# Table of density of states near the Fermi level, work function, mean nearest-neighbour distance and surface energy: films with (100) faces

Below are density of states near the Fermi level, work function, mean nearest-neighbour distance and surface energy of 8 films with (100) faces, all computed with PBEsol in GPAW 26.7.0.

```json
[
  {"crystal": "RbMnSb(100)", "crystal structure": "P4/nmm", "film": "9.2 Å", "DOS within 0.2 eV of the Fermi level (states/eV per atom)": 0.8, "work function (eV)": 2.555, "mean nearest-neighbour distance (Å)": 2.90, "surface energy (J/m²)": 0.41},
  {"crystal": "NbGa3(100)", "crystal structure": "I4/mmm", "film": "9.4 Å", "DOS within 0.2 eV of the Fermi level (states/eV per atom)": 0.5, "work function (eV)": 4.505, "mean nearest-neighbour distance (Å)": 2.67, "surface energy (J/m²)": 1.77},
  {"crystal": "HfSi2(100)", "crystal structure": "Fddd", "film": "6.3 Å", "DOS within 0.2 eV of the Fermi level (states/eV per atom)": 0.6, "work function (eV)": 3.897, "mean nearest-neighbour distance (Å)": 2.56, "surface energy (J/m²)": 2.27},
  {"crystal": "HfTiSi2(100)", "crystal structure": "Pmn2_1", "film": "3.7 Å", "DOS within 0.2 eV of the Fermi level (states/eV per atom)": 0.7, "work function (eV)": 4.210, "mean nearest-neighbour distance (Å)": 2.52, "surface energy (J/m²)": 2.17},
  {"crystal": "Ni2Cu3(100)", "crystal structure": "C2/m", "film": "7.2 Å", "DOS within 0.2 eV of the Fermi level (states/eV per atom)": 1.3, "work function (eV)": 4.905, "mean nearest-neighbour distance (Å)": 2.42, "surface energy (J/m²)": 2.40},
  {"crystal": "Mn2As(100)", "crystal structure": "P4/nmm", "film": "5.3 Å", "DOS within 0.2 eV of the Fermi level (states/eV per atom)": 0.9, "work function (eV)": 4.134, "mean nearest-neighbour distance (Å)": 2.41, "surface energy (J/m²)": 1.72},
  {"crystal": "Be3Ni(100)", "crystal structure": "I4/mmm", "film": "7.8 Å", "DOS within 0.2 eV of the Fermi level (states/eV per atom)": 0.3, "work function (eV)": 4.659, "mean nearest-neighbour distance (Å)": 2.17, "surface energy (J/m²)": 2.54},
  {"crystal": "V3B2(100)", "crystal structure": "P4/mbm", "film": "11.4 Å", "DOS within 0.2 eV of the Fermi level (states/eV per atom)": 0.6, "work function (eV)": 4.178, "mean nearest-neighbour distance (Å)": 2.04, "surface energy (J/m²)": 4.30}
]
```

By and large, the crystals with the higher surface energy are those with the smaller mean nearest-neighbour distance. Against this tendency, the surface energy of HfSi2(100) exceeds that of Mn2As(100) (2.27 J/m² against 1.72 J/m²), while its mean nearest-neighbour distance is larger: 2.56 Å against 2.41 Å. Mean nearest-neighbour distance ranges from 2.04 Å for V3B2(100) to 2.90 Å for RbMnSb(100).